Using MACE 0.3.16 with MACE-MPA-0, we obtained the mean nearest-neighbour distance and surface energy of 8 films with (100) faces, listed below.

| crystal | crystal structure | film | mean nearest-neighbour distance (Å) | surface energy (J/m²) |
|---|---|---|---|---|
| Pb3Te2S(100) | I4/mmm | 8.9 Å | 2.96 | 0.1 |
| SnO2(100) | Pbcn | 7.1 Å | 2.03 | 1.6 |
| MgHg2(100) | I4/mmm | 3.9 Å | 3.00 | 0.4 |
| VCo2MoSi2(100) | Pmn2_1 | 5.3 Å | 2.30 | 2.7 |
| Ti2CoAuGe2(100) | Pmn2_1 | 3.8 Å | 2.40 | 1.4 |
| ZrGe(100) | Pnma | 14.2 Å | 2.68 | 1.9 |
| ZrPtGe2(100) | Pmn2_1 | 6.2 Å | 2.62 | 1.2 |
| Pt3Te2Se4(100) | C2/m | 6.7 Å | 2.52 | 0.5 |

Crystals with a larger mean nearest-neighbour distance tend to have a lower surface energy. For ZrGe(100) and Ti2CoAuGe2(100) the pattern is reversed: ZrGe(100) leads in mean nearest-neighbour distance (2.68 Å against 2.40 Å), yet its surface energy is higher (1.9 J/m² against 1.4 J/m²). MgHg2(100) shows the largest mean nearest-neighbour distance in the table, at 3.00 Å, while SnO2(100) shows the smallest, at 2.03 Å.